For 9 crystals that contain phosphorus, volume per atom, Drude plasma energy, product of resistivity and mean free path and formation energy were calculated with PBEsol in the unnamed code. The table sums up what came out.

| crystal | structure | volume per atom (Å³) | Drude plasma energy (eV) | resistivity × mean free path (×10⁻¹⁶ Ω m²) | formation energy (eV/atom) |
|---|---|---|---|---|---|
| AlP2 | P6/mmm | 15.025 | 11.4 | 5.162 | 0.27 |
| WP | WC type | 14.257 | 6.0 | 10.245 | -0.50 |
| MoP | WC type | 14.129 | 5.6 | 10.901 | -0.77 |
| TaWMoP3 | R3 | 14.600 | 5.0 | 10.977 | -0.75 |
| Al2PN | R-3m | 11.817 | 5.8 | 13.079 | -0.51 |
| VP | NiAs type | 12.870 | 3.2 | 14.514 | -0.93 |
| AlAsPN | Pmm2 | 15.345 | 4.0 | 22.047 | -0.14 |
| TaSiP | P4/nmm | 14.811 | 2.7 | 33.038 | -0.72 |
| MoP2 | C2/m | 14.293 | 2.5 | 33.283 | -0.62 |

The product of resistivity and mean free path is largest for MoP2, at 33.283 ×10⁻¹⁶ Ω m², and smallest for AlP2, at 5.162 ×10⁻¹⁶ Ω m². In most cases a higher Drude plasma energy goes along with a smaller product of resistivity and mean free path. Al2PN goes against this: its Drude plasma energy is higher than that of MoP (5.8 eV against 5.6 eV), yet its product of resistivity and mean free path is larger (13.079 ×10⁻¹⁶ Ω m² against 10.901 ×10⁻¹⁶ Ω m²).